Below are mean nearest-neighbour distance and band gap for 9 single layers, as obtained from calculations with PBE in CP2K 2026.2.

| crystal | mean nearest-neighbour distance (Å) | band gap (eV) |
|---|---|---|
| RhO2 | 2.02 | 0.0 |
| Fe4Se3S | 2.22 | 0.0 |
| Nb2SeS3 | 2.51 | 0.0 |
| WSO6 | 1.65 | 0.0 |
| NbWMoSeS5 | 2.44 | 0.0 |
| Hf4BrN4Cl3 | 2.29 | 2.3 |
| HfRe2Se3S3 | 2.46 | 0.5 |
| Nb3Se2S4 | 2.50 | 0.0 |
| W2MoSeS5 | 2.43 | 1.6 |

In this table, mean nearest-neighbour distance and band gap appear unrelated. NbWMoSeS5 and W2MoSeS5 are nearly matched in mean nearest-neighbour distance, at 2.44 Å and 2.43 Å. Their band gap values, 0.0 eV and 1.6 eV, are not.